The formation energy, volume per atom and density in this table were calculated for 13 crystals of space group I-42m that contain oxygen with SevenNet-0. The calculations were run in SevenNet. The mean atomic mass is included for comparison. It follows from the formula and was not calculated.

| crystal | formation energy (eV/atom) | mean atomic mass (u) | volume per atom (Å³) | density (g/cm³) |
|---|---|---|---|---|
| KScTi2O6 | -2.913 | 27.58 | 11.255 | 4.07 |
| SrTiAl2O6 | -2.852 | 28.54 | 10.212 | 4.64 |
| KScZr2O6 | -3.027 | 36.25 | 13.247 | 4.54 |
| LaYAl2O6 | -3.317 | 37.78 | 10.751 | 5.83 |
| Zr3SnO8 | -2.897 | 43.36 | 11.856 | 6.07 |
| NaLaZr2O6 | -3.139 | 44.03 | 13.980 | 5.23 |
| LaAl2BiO6 | -2.710 | 49.78 | 11.048 | 7.48 |
| KNb2BiO6 | -2.087 | 52.99 | 13.412 | 6.56 |
| SrZr2PbO6 | -2.859 | 57.33 | 14.506 | 6.56 |
| SrRu2PbO6 | -1.389 | 59.30 | 12.591 | 7.82 |
| ZrHf3O8 | -3.485 | 62.89 | 11.396 | 9.16 |
| KLaHf2O6 | -3.315 | 63.10 | 13.811 | 7.59 |
| SrHf2PbO6 | -3.018 | 74.78 | 14.036 | 8.85 |

In this table, the formation energy and the mean atomic mass show no clear relation to each other. Among the 3 crystals that contain hafnium, the formation energy averages -3.273 eV/atom, while the others average -2.719 eV/atom.